The table lists the minimum direct gaps of 10 crystals that contain aluminium, which I calculated with HSE06 in Quantum ESPRESSO 7.5. All structures come from an earlier relaxation with r2SCAN. I list the mean atomic mass for reference. It comes from the formula, not from the calculations.

| crystal | mean atomic mass (u) | minimum direct gap (eV) |
|---|---|---|
| Al2SiO5 (P-1) | 20.26 | 7.87 |
| AlN (rock salt) | 20.49 | 7.37 |
| AlBN2 (P3m1) | 16.45 | 6.57 |
| YAlO3 (P3m1) | 32.78 | 4.63 |
| LiAl2AgO4 (P-6m2) | 29.10 | 4.51 |
| BaHfAl2O6 (P4/mmm) | 46.58 | 4.02 |
| AlAgPt2F12 (P-1) | 47.06 | 2.89 |
| Al2AgAuO4 (P-6m2) | 52.85 | 2.69 |
| AlAuPt2F12 (P-1) | 52.63 | 2.04 |
| AlCuPt2F12 (P-1) | 44.29 | 1.54 |

The mean atomic mass and the minimum direct gap tend to run against each other: a higher mean atomic mass mostly comes with a smaller minimum direct gap. An exception to this tendency: AlAgPt2F12 has a mean atomic mass of 47.06 u, above the 44.29 u of AlCuPt2F12, but its minimum direct gap (2.89 eV) is larger than that of AlCuPt2F12 (1.54 eV). In the series AlCuPt2F12 1.54 eV, AlAgPt2F12 2.89 eV, AlAuPt2F12 2.04 eV, where one element moves down a group, the minimum direct gap does not change in one direction. At the top of the range in minimum direct gap is Al2SiO5 with 7.87 eV, at the bottom AlCuPt2F12 with 1.54 eV. Taking the 3 crystals that contain platinum separately, I get a mean minimum direct gap of 2.16 eV. The other crystals average 5.38 eV.

These calculations do not show whether all of these crystals can be made, and some of them exist only on paper.